### Table: elastic constant C13, elastic constant C44 and Young's modulus of crystals of space group P3m1 that contain nitrogen

Here are elastic constant C13, elastic constant C44 and Young's modulus for 9 crystals of space group P3m1 that contain nitrogen. None of these are measured. They were calculated with PET-OMat-S in UPET.

```
crystal    C13 (GPa)  C44 (GPa)  Young's modulus (GPa)
TaW2MoCN3        181     222.05                    544
Ta3Nb5N8         152     194.23                    530
NbMoCN           209     189.72                    426
ZrHfTaN3         221     170.85                    305
AlBPN             50      65.00                    252
NbVN             156      64.45                    234
TaNbN            183      72.86                    230
AlGa2P2N          45      46.87                    127
AlSbAsN           39       9.43                     41
```

The highest Young's modulus in the table belongs to TaW2MoCN3. The lowest belongs to AlSbAsN. Sort the crystals by elastic constant C44. The Young's modulus then mostly rises along the list. So a higher elastic constant C44 tends to go with a higher Young's modulus. The tendency does not hold for TaNbN and AlBPN. The elastic constant C44 is 72.86 GPa for TaNbN and 65.00 GPa for AlBPN. The Young's modulus is 230 GPa for TaNbN and 252 GPa for AlBPN, so lower for TaNbN.